Let's look at 12 crystals that contain hafnium. We use the chgnet package with CHGNet 0.3.0 to calculate their maximum zone-centre phonon frequency without LO shift, minimum optical phonon frequency and volume per atom, and the table sums them up.

| crystal | max. phonon at Γ, no LO shift (cm⁻¹) | min. optical phonon at Γ (cm⁻¹) | volume per atom (Å³) |
|---|---|---|---|
| Sr3Zr2HfO9 (P4/mmm) | 783.8 | 20.4 | 14.6 |
| HfTiV2O8 (C222) | 734.4 | -406.8 | 12.3 |
| Hf2TiNbO8 (P2) | 664.6 | 65.1 | 13.5 |
| HfGeO4 (Pmn2_1) | 757.8 | 78.3 | 11.2 |
| HfMoO5 (I4mm) | 912.7 | -144.0 | 19.4 |
| HfWO5 (I4mm) | 1001.3 | -149.1 | 19.5 |
| LaHf2CuO6 (P4/mmm) | 733.3 | -130.7 | 13.7 |
| HfTi2WO8 (P-4m2) | 527.4 | -193.2 | 12.9 |
| HfSi2 (Fddd) | 281.4 | 41.5 | 16.5 |
| HfVO4 (I-4m2) | 561.6 | -163.8 | 12.9 |
| BaSc2HfO6 (P4/mmm) | 796.6 | -197.4 | 13.0 |
| MgHfO3 (cubic perovskite) | 669.2 | -264.3 | 13.5 |

The minimum optical phonon frequency runs from -406.8 cm⁻¹ for HfTiV2O8 up to 78.3 cm⁻¹ for HfGeO4. If we plot minimum optical phonon frequency against volume per atom for these crystals, we get no clear pattern. Hf2TiNbO8 and LaHf2CuO6 have almost the same volume per atom, 13.5 Å³ and 13.7 Å³, but their minimum optical phonon frequency differs clearly: 65.1 cm⁻¹ against -130.7 cm⁻¹. Look at the phonon frequencies in this table. A negative number here stands for an imaginary frequency, and that tells us the structure is not stable in this form.